The following table gives formation energy and band gap for 14 crystals of space group Cm. These are calculated values, obtained with Quantum ESPRESSO at the PBE+D3(BJ) level.

| crystal | formation energy (eV/atom) | band gap (eV) |
|---|---|---|
| AlInTe3 | -0.266 | 0.000 |
| GeSnBi2Sb2Te8 | -0.174 | 0.169 |
| CuBrCl | -0.501 | 0.000 |
| AlCuBr2Cl2 | -1.040 | 1.537 |
| AlInSe3 | -0.614 | 0.444 |
| Li3AuH4O4 | -1.278 | 2.059 |
| InBBiN | 0.395 | 0.000 |
| GaB3PN3 | -0.357 | 1.107 |
| AlInS3 | -0.864 | 1.065 |
| GaAuSeS | -0.116 | 0.000 |
| As4Se3S3 | -0.161 | 0.758 |
| AlB3PN3 | -0.551 | 1.206 |
| Sb4Te5Se | -0.103 | 0.000 |
| AlGaInSe2S | -0.630 | 1.189 |

On the whole, crystals with a larger band gap have a lower formation energy. As4Se3S3 and CuBrCl are an exception: the band gap of As4Se3S3 is larger (0.758 eV against 0.000 eV), but its formation energy of -0.161 eV/atom is higher than that of CuBrCl (-0.501 eV/atom). Another departure from the trend is seen with GaB3PN3 and AlInSe3. The band gap of GaB3PN3 is larger than that of AlInSe3 (1.107 eV against 0.444 eV), but the formation energy of GaB3PN3 is higher, at -0.357 eV/atom compared with -0.614 eV/atom. Splitting the table, the 3 crystals that contain tellurium give a mean band gap of 0.056 eV and the others 0.851 eV. The series AlInS3 1.065 eV, AlInSe3 0.444 eV, AlInTe3 0.000 eV moves one element down its group, and the band gap falls throughout.

Measured band gaps are usually larger than those obtained with PBE+D3(BJ).